### Basal-plane phonon-limited hole mobility at 300 K and lattice parameter a for a set of crystals of space group P3m1 that contain hydrogen

Calculations with PBEsol in Quantum ESPRESSO give the basal-plane phonon-limited hole mobility at 300 K and lattice parameter a of the 6 crystals of space group P3m1 that contain hydrogen listed here. Mobilities combine HSE06 bands (VASP) with GGA electron–phonon couplings (Quantum ESPRESSO).

```
crystal	basal-plane phonon-limited hole mobility at 300 K (cm²/(V s))	a (Å)
CaGaSiH	459.6	4.054
CaAlSiH	419.0	4.121
SrGaGeH	429.2	4.198
SrAlGeH	264.6	4.228
BaAlSiH	122.5	4.300
BaGaGeH	327.5	4.312
```

Crystals with a higher basal-plane phonon-limited hole mobility at 300 K tend to have a smaller lattice parameter a. One counterexample is SrGaGeH, whose basal-plane phonon-limited hole mobility at 300 K of 429.2 cm²/(V s) is higher than that of CaAlSiH (419.0 cm²/(V s)), although its lattice parameter a, 4.198 Å, is larger than the 4.121 Å of CaAlSiH. On average, the lattice parameter a is 4.246 Å for the 3 crystals that contain germanium and 4.158 Å for the rest. Among these crystals, the lattice parameter a is largest for BaGaGeH and smallest for CaGaSiH, at 4.312 Å and 4.054 Å respectively.